# Mean nearest-neighbour distance, density and minimum optical phonon frequency of crystals that contain lithium

This record gives calculated mean nearest-neighbour distance, density and minimum optical phonon frequency for 11 crystals that contain lithium. The calculations were run in SevenNet 0.13.0 with SevenNet-0. Unlike the other columns, the mean atomic mass came directly from the composition.

```json
[
  {"crystal": "NaLiTa2O6", "structure": "Amm2", "mean nearest-neighbour distance (Å)": 1.9945, "mean atomic mass (u)": 48.78, "density (g/cm³)": 6.412, "min. optical phonon at Γ (cm⁻¹)": -179.40},
  {"crystal": "RbLiTa2O6", "structure": "Amm2", "mean nearest-neighbour distance (Å)": 2.0303, "mean atomic mass (u)": 55.03, "density (g/cm³)": 6.963, "min. optical phonon at Γ (cm⁻¹)": -178.18},
  {"crystal": "LiSbF4", "structure": "R-3m", "mean nearest-neighbour distance (Å)": 2.1732, "mean atomic mass (u)": 34.12, "density (g/cm³)": 4.282, "min. optical phonon at Γ (cm⁻¹)": -173.39},
  {"crystal": "LiBeAs", "structure": "P4/nmm", "mean nearest-neighbour distance (Å)": 2.4524, "mean atomic mass (u)": 30.29, "density (g/cm³)": 3.458, "min. optical phonon at Γ (cm⁻¹)": 76.80},
  {"crystal": "LiTe2O6", "structure": "Fd-3m", "mean nearest-neighbour distance (Å)": 2.1197, "mean atomic mass (u)": 39.79, "density (g/cm³)": 4.203, "min. optical phonon at Γ (cm⁻¹)": -232.65},
  {"crystal": "Li2GeS3", "structure": "Cc", "mean nearest-neighbour distance (Å)": 2.2820, "mean atomic mass (u)": 30.45, "density (g/cm³)": 2.407, "min. optical phonon at Γ (cm⁻¹)": 69.18},
  {"crystal": "LiAuF6", "structure": "R-3", "mean nearest-neighbour distance (Å)": 1.9655, "mean atomic mass (u)": 39.74, "density (g/cm³)": 4.940, "min. optical phonon at Γ (cm⁻¹)": 89.31},
  {"crystal": "BaLiH3", "structure": "cubic perovskite", "mean nearest-neighbour distance (Å)": 2.1703, "mean atomic mass (u)": 29.46, "density (g/cm³)": 3.797, "min. optical phonon at Γ (cm⁻¹)": 238.74},
  {"crystal": "LiIn3Ni6Sb3", "structure": "P-6m2", "mean nearest-neighbour distance (Å)": 2.6518, "mean atomic mass (u)": 82.22, "density (g/cm³)": 8.218, "min. optical phonon at Γ (cm⁻¹)": -72.42},
  {"crystal": "NaLiTa2O6", "structure": "P4/mmm", "mean nearest-neighbour distance (Å)": 2.1507, "mean atomic mass (u)": 48.78, "density (g/cm³)": 6.457, "min. optical phonon at Γ (cm⁻¹)": -228.05},
  {"crystal": "Li4YTaO6", "structure": "C2", "mean nearest-neighbour distance (Å)": 2.0651, "mean atomic mass (u)": 32.80, "density (g/cm³)": 5.172, "min. optical phonon at Γ (cm⁻¹)": 64.66}
]
```

The highest minimum optical phonon frequency in the table belonged to BaLiH3, at 238.74 cm⁻¹, and the lowest to LiTe2O6, at −232.65 cm⁻¹. Crystals with a higher mean atomic mass generally had a lower minimum optical phonon frequency. Against the tendency, LiIn3Ni6Sb3 shows a higher mean atomic mass than LiTe2O6 (82.22 u vs. 39.79 u), while its minimum optical phonon frequency is higher (−72.42 cm⁻¹ vs. −232.65 cm⁻¹). For the phonon data in the table, a negative sign marked an imaginary frequency. A structure with such a mode was not stable in this form.